Table 1 lists the Young's modulus, Poisson's ratio and Debye temperature of 10 crystals that contain sulfur, calculated at the MACE-MPA-0 level with MACE 0.3.16.

```
crystal    structure  Young's modulus (GPa)  Poisson's ratio  elastic Debye temperature (K)
TaRuS4        P2_1/c                    160           0.3152                          390.7
LiYSO           P3m1                     71           0.3476                          359.4
LiInS2          R-3m                     84           0.2407                          356.5
ZrHfV2S8          P1                     83           0.3432                          323.4
Al2Ag2SO3         C2                     68           0.3483                          308.9
Ca6Ge2SO        C2/m                     54           0.3019                          305.9
Mg4Se3S5          P1                     44           0.3412                          275.6
Y2Se2S         P-6m2                     42           0.3526                          210.7
Y2Tl2S3O          Pm                     42           0.2727                          191.0
In2SeS        P4/nmm                     40           0.2455                          189.1
```

At 160 GPa, the Young's modulus of TaRuS4 is the highest in the table. That of In2SeS, 40 GPa, is the lowest. There is a clear tendency for the Young's modulus to be higher in crystals whose Debye temperature is higher. One departure from this trend involves LiYSO and LiInS2: although the Debye temperature of LiYSO is higher (359.4 K versus 356.5 K), its Young's modulus, 71 GPa, is lower than that of LiInS2, 84 GPa. Of the crystals in the table, 3 contain selenium. Their mean Young's modulus is 42 GPa, whereas that of the others is 80 GPa.